### Density and effective electron mass of crystals that contain germanium: calculated values

Calculated values of the density and effective electron mass are reported here for 12 crystals that contain germanium. All calculations were carried out in Quantum ESPRESSO at the PBEsol level.

| crystal | structure | density (g/cm³) | electron mass (mₑ) |
|---|---|---|---|
| TlAgGeF6 | F-43m | 5.5 | 0.89 |
| Li8SiGeO8 | Amm2 | 2.8 | 0.64 |
| CaTi2GeO6 | Fm-3m | 4.5 | 0.56 |
| GeS2 | P3_121 | 3.4 | 0.52 |
| Zr2SiGeO8 | Imm2 | 5.3 | 0.49 |
| TiGeO4 | P-4m2 | 5.3 | 0.37 |
| SiGeO4 | I4_1md | 5.3 | 0.34 |
| Si2GeSnO8 | Cmmm | 5.6 | 0.30 |
| Si2GeSnO8 | P2 | 5.7 | 0.29 |
| GeSn3O8 | C2/m | 6.7 | 0.18 |
| GeSn3O8 | P2 | 6.8 | 0.17 |
| GePbC2 | P-4m2 | 8.5 | 0.07 |

Where the effective electron mass is larger, the density is mostly lower. Against the trend, a larger effective electron mass is found for TlAgGeF6 than for GeS2 (0.89 mₑ and 0.52 mₑ), whereas the density of TlAgGeF6 is higher: 5.5 g/cm³, compared with 3.4 g/cm³. The mean effective electron mass is 0.23 mₑ for the 4 crystals that contain tin and 0.48 mₑ for all others. The effective electron mass ranges from 0.07 mₑ for GePbC2 to 0.89 mₑ for TlAgGeF6.